This table collects calculated values of distance to the site's neighbours, maximum gap near the Fermi level, maximum atomic spin moment and change in volume per atom for 15 point defects in crystals that contain zinc. The calculations used PBEsol as implemented in the unnamed plane-wave code.

| crystal | crystal structure | defect | mean distance to neighbours (Å) | max. gap near the Fermi level (eV) | max. spin moment of an atom (μB) | change in volume (%) |
|---|---|---|---|---|---|---|
| ZnTe | wurtzite | 5.56% Fe | 2.5817 | 0.38 | 3.15 | -0.228 |
| ZnF2 | Pbcn | 25% Cu | 2.0328 | 1.66 | 0.72 | -0.546 |
| Mg4ZnO5 | C2/m | Cu-doped, cell of 50 atoms | 2.1264 | 1.89 | 0.59 | 0.050 |
| MgZnO2 | R-3m | 6.25% Au, −1.5% biaxial strain in the (0001) plane | 2.2574 | 1.04 | 0.47 | 0.865 |
| ZnSiO3 | Imm2 | 8.33% N | 1.8062 | 1.79 | 0.45 | 0.848 |
| ZnWO4 | P2/c | N-doped, cell of 24 atoms | 1.8625 | 2.16 | 0.45 | 0.728 |
| Zn2CuAs2O8 | P-1 | Sn-doped, cell of 26 atoms | 1.9750 | 0.73 | 0.43 | 1.169 |
| Mg5ZnO6 | Amm2 | Au-doped, cell of 48 atoms | 2.2364 | 0.75 | 0.38 | 1.648 |
| ZnAl2O4 | spinel | Ag-doped, cell of 56 atoms | 2.0883 | 3.13 | 0.37 | 1.349 |
| ZnS | P6_3mc | As-doped, cell of 32 atoms | 2.5400 | 1.20 | 0.33 | 1.934 |
| MgZnSi2N4 | Pc | C-doped, cell of 32 atoms | 1.8148 | 2.65 | 0.33 | 1.085 |
| ZnGeO3 | Pnma | P-doped, cell of 40 atoms | 2.2647 | 0.25 | 0.30 | 4.322 |
| MgZn2O3 | Pmm2 | 12.5% Ag | 2.1934 | 0.90 | 0.27 | 2.334 |
| Mg7ZnS8 | Cmmm | Ag-doped, cell of 48 atoms | 2.6172 | 1.34 | 0.21 | 0.242 |
| K2MgZnF6 | Fm-3m | 25% Tl | 2.2883 | 3.16 | 0.19 | 5.975 |

Where the change in volume per atom is larger, the maximum atomic spin moment is usually smaller. Au-doped Mg5ZnO6 and Ag-doped Mg7ZnS8 form an exception. The change in volume per atom of Au-doped Mg5ZnO6 (1.648 %) is larger than that of Ag-doped Mg7ZnS8 (0.242 %). Even so, the maximum atomic spin moment of Au-doped Mg5ZnO6 (0.38 μB) is larger than that of Ag-doped Mg7ZnS8 (0.21 μB).